**Mean nearest-neighbour distance and density for a set of crystals that contain palladium**

Given below are mean nearest-neighbour distance and density of 12 crystals that contain palladium, as calculated with PBEsol using the unnamed plane-wave code.

| crystal | structure | mean nearest-neighbour distance (Å) | density (g/cm³) |
|---|---|---|---|
| In2CuPd3Sn2 | Pmm2 | 2.733 | 9.626 |
| Au5PdSn6 | P-3m1 | 2.792 | 11.355 |
| AuPd2 | Immm | 2.779 | 14.788 |
| Pd3Sn | I4/mmm | 2.780 | 11.596 |
| Pd2Pt | I4/mmm | 2.744 | 15.383 |
| Au5Pd | R32 | 2.830 | 18.219 |
| Ni2PdPtSi4 | Pm | 2.325 | 8.288 |
| Cu2PdH2 | I4/mmm | 1.775 | 9.082 |
| ThHf3Pd12 | P-3m1 | 2.786 | 13.179 |
| SrPdS2O | Cmcm | 2.234 | 5.039 |
| Ta2Pd5Ir5 | P2/c | 2.694 | 17.479 |
| BaPdO3 | P6_3/mmc | 2.170 | 6.696 |

The density ranges from 5.039 g/cm³ for SrPdS2O to 18.219 g/cm³ for Au5Pd. A higher density mostly goes with a larger mean nearest-neighbour distance here. The trend is not followed by Ta2Pd5Ir5 and Au5PdSn6. The density of Ta2Pd5Ir5 is higher (17.479 g/cm³, against 11.355 g/cm³ for Au5PdSn6), while the mean nearest-neighbour distance of Ta2Pd5Ir5, at 2.694 Å, is smaller than the 2.792 Å of Au5PdSn6.